# Calculated mean nearest-neighbour distance and density of crystals that contain arsenic

For 10 crystals that contain arsenic, we calculated mean nearest-neighbour distance and density with vdW-DF-C09 in SIESTA 5.4.2. The results are in the table. The mean atomic mass was not computed. It is taken from each formula.

```
crystal,structure,mean atomic mass (u),mean nearest-neighbour distance (Å),density (g/cm³)
AlBAs2,C2/m,46.9,2.128,4.38
Al4Cu2AsPSe4,C222,54.7,2.409,4.13
Ga6SbAsP4,C222,61.6,2.421,4.56
Al3As2P,P3m1,43.6,2.430,3.21
NiAs,NiAs type,66.8,2.438,7.80
Zn2AsI,R3m,83.1,2.472,5.29
Ga3InAs4,P-43m,78.0,2.505,5.26
GaIn4As3P2,R3m,81.6,2.549,5.08
In8SbAs2P5,R3m,84.1,2.592,5.04
Ga2In4Sb5As,P3m1,106.9,2.710,5.51
```

The mean nearest-neighbour distance is largest for Ga2In4Sb5As, with 2.710 Å, and smallest for AlBAs2, with 2.128 Å. The mean atomic mass and the mean nearest-neighbour distance mostly go together: a higher mean atomic mass usually means a larger mean nearest-neighbour distance. Compare Al4Cu2AsPSe4 and Al3As2P. Al4Cu2AsPSe4 has a higher mean atomic mass (54.7 u, against 43.6 u for Al3As2P), but a smaller mean nearest-neighbour distance (2.409 Å, against 2.430 Å).